# Table of computed linear thermal expansion coefficient at 300 K, elastic constant C12 and heat capacity at 300 K for crystals of space group Pm-3m that contain carbon

For 10 crystals of space group Pm-3m that contain carbon, the table reports the linear thermal expansion coefficient at 300 K, elastic constant C12 and heat capacity at 300 K. All entries come from PBEsol calculations that we run in VASP.

| crystal | linear thermal expansion at 300 K (×10⁻⁶/K) | C12 (GPa) | isobaric heat capacity at 300 K (J/(K·mol of atoms)) |
|---|---|---|---|
| Ti3InC | 6.8 | 79 | 21.5 |
| ZrHf3C4 | 5.4 | 108 | 18.9 |
| Zr3NbC4 | 6.1 | 113 | 19.1 |
| Ti4C3N | 6.0 | 124 | 17.5 |
| Hf4C3N | 5.6 | 109 | 19.2 |
| Hf3TaC4 | 5.5 | 121 | 18.9 |
| Ti3CdC | 6.5 | 68 | 21.5 |
| Lu3TlC | 8.5 | 34 | 23.2 |
| Zr4C3N | 5.8 | 106 | 19.3 |
| Y3SnC | 8.4 | 35 | 23.2 |

The table spans elastic constant C12 values between 34 GPa, for Lu3TlC, and 124 GPa, for Ti4C3N. The elastic constant C12 and the heat capacity at 300 K run in opposite directions: where the elastic constant C12 is higher, the heat capacity at 300 K is usually lower. The trend does not hold for Zr3NbC4 and ZrHf3C4. Although the elastic constant C12 of Zr3NbC4 is higher (113 GPa against 108 GPa), its heat capacity at 300 K is higher (19.1 J/(K·mol of atoms) against 18.9 J/(K·mol of atoms)). We split the table into the 3 crystals that contain nitrogen and the others. Their mean elastic constant C12 is 113 GPa and 80 GPa, respectively.